Net spin moment per atom, band gap and volume per atom of crystals that contain oxygen

Consider the 8 crystals that contain oxygen in the table below, whose net spin moment per atom, band gap and volume per atom have been obtained from LDA calculations run in Quantum ESPRESSO.

| crystal | net moment per atom (μB) | band gap (eV) | volume per atom (Å³) |
|---|---|---|---|
| VOF (R-3) | 0.67 | 0.00 | 10.2 |
| TiMnPb2O6 (P4/mmm) | 0.30 | 0.00 | 11.3 |
| V2InO4 (spinel) | 0.60 | 0.00 | 11.2 |
| Sr2HfFeO6 (Fm-3m) | 0.20 | 0.00 | 11.6 |
| LaFeO3 (cubic perovskite) | 0.51 | 0.00 | 10.7 |
| VOF (P2_1/c) | 0.67 | 0.00 | 9.6 |
| SrFeSO2 (P4/mmm) | 0.70 | 0.00 | 13.4 |
| TiNbO4 (P-4m2) | 0.12 | 0.00 | 9.7 |

Of all the crystals in the table, SrFeSO2 has the largest volume per atom, 13.4 Å³, and VOF (P2_1/c) the smallest, 9.6 Å³. Sorting the crystals by volume per atom leaves the net spin moment per atom scattered, so within this table the two are not clearly related. Compare VOF (P2_1/c) and TiNbO4. Their volume per atom is almost equal (9.6 Å³ and 9.7 Å³), while the net spin moment per atom is 0.67 μB for the first and 0.12 μB for the second. If we split the table, the 3 crystals that contain iron come to a mean volume per atom of 11.9 Å³, and the remaining ones to 10.4 Å³.